## A worked example: elastic constant C13, bulk modulus and Grüneisen parameter in crystals of space group I4/mmm

Here we look at 6 crystals of space group I4/mmm. For each one, the elastic constant C13, bulk modulus and Grüneisen parameter were computed with PBEsol, using Quantum ESPRESSO, and the results are collected in the table.

| crystal | C13 (GPa) | bulk modulus (GPa) | Grüneisen parameter at 300 K |
|---|---|---|---|
| YC2 | 22.19 | 124.4 | 1.5 |
| LaC2 | 24.88 | 102.3 | 1.4 |
| Hf2Hg | 116.20 | 125.7 | 1.6 |
| HfTi2N3 | 116.23 | 285.4 | 1.7 |
| Zr3TiH8 | 116.95 | 141.2 | 1.2 |
| ZrTi3H8 | 122.37 | 146.3 | 1.2 |

Sort the rows by bulk modulus and the elastic constant C13 mostly climbs along with it, so a higher bulk modulus usually means a higher elastic constant C13. Not every pair follows this rule. YC2 has a higher bulk modulus than LaC2 (124.4 GPa against 102.3 GPa), yet its elastic constant C13 is lower: 22.19 GPa against 24.88 GPa. Start by finding the ends of the range. ZrTi3H8 has the highest elastic constant C13 in the table, 122.37 GPa, and YC2 has the lowest elastic constant C13, 22.19 GPa.